# Table of band gap and volume per atom for crystals of space group Amm2

This table covers 11 crystals of space group Amm2. For each crystal it gives the band gap and volume per atom. The values come from calculations with PW91, run in SIESTA.

```
crystal    band gap (eV)  volume per atom (Å³)
MgHgH3F            0.559                 12.17
KLaTi2O6           1.985                 12.25
LiNbO3             2.301                 12.68
HfTiPb2O6          2.350                 13.78
HfTiW2Si8          0.000                 14.98
HfTiSi4            0.000                 15.56
TiAl4Mo            0.000                 15.77
TiAl4W             0.000                 15.77
TiNbAl4            0.000                 16.48
Zr2Si3Ge           0.000                 17.43
BaSrSi12           0.000                 20.06
```

Among these crystals, the volume per atom is largest for BaSrSi12 (20.06 Å³). It is smallest for MgHgH3F (12.17 Å³). Crystals with a larger band gap mostly have a smaller volume per atom. Compare HfTiPb2O6 with MgHgH3F. The band gap is larger for HfTiPb2O6 (2.350 eV against 0.559 eV). The volume per atom is larger for HfTiPb2O6 (13.78 Å³ against 12.17 Å³). This runs against the tendency. The mean volume per atom is 12.90 Å³ for the 3 crystals that contain oxygen. It is 16.03 Å³ for all other crystals. Measured volumes are usually slightly smaller than those from PW91. So the calculated densities are slightly too low.